### Mean nearest-neighbour distance and Fermi velocity for a set of crystals that contain bromine

For 6 crystals that contain bromine, we calculated mean nearest-neighbour distance and Fermi velocity with r2SCAN, using the unnamed code. The results are given in the following table. Note on the table: the mean atomic mass follows from the formula and is not an output of the calculations.

```
crystal           mean nearest-neighbour distance (Å)  mean Fermi velocity (×10⁵ m/s)  mean atomic mass (u)
Ni2PBr (P-6m2)                                 2.3903                             2.7                    57
Ni2AsBr (P-6m2)                                2.4651                             2.9                    68
Hg2PBr (R-3m)                                  2.8047                             6.6                   128
Hg2AsBr (R-3m)                                 2.8716                             6.7                   139
AuBr (rock salt)                               2.8750                             4.0                   138
Hg2BiBr (R-3m)                                 3.0680                             6.3                   173
```

When the crystals are compared pairwise, the one with the higher Fermi velocity mostly has the higher mean atomic mass too. Not every pair follows the rule. For Hg2PBr the Fermi velocity is 6.6 ×10⁵ m/s and for AuBr it is 4.0 ×10⁵ m/s, yet the mean atomic mass of Hg2PBr (128 u) is lower than that of AuBr (138 u). The Fermi velocity ranges from 2.7 ×10⁵ m/s for Ni2PBr to 6.7 ×10⁵ m/s for Hg2AsBr. Averaged over the 3 crystals that contain mercury, the Fermi velocity is 6.5 ×10⁵ m/s. For the remaining crystals the average is 3.2 ×10⁵ m/s.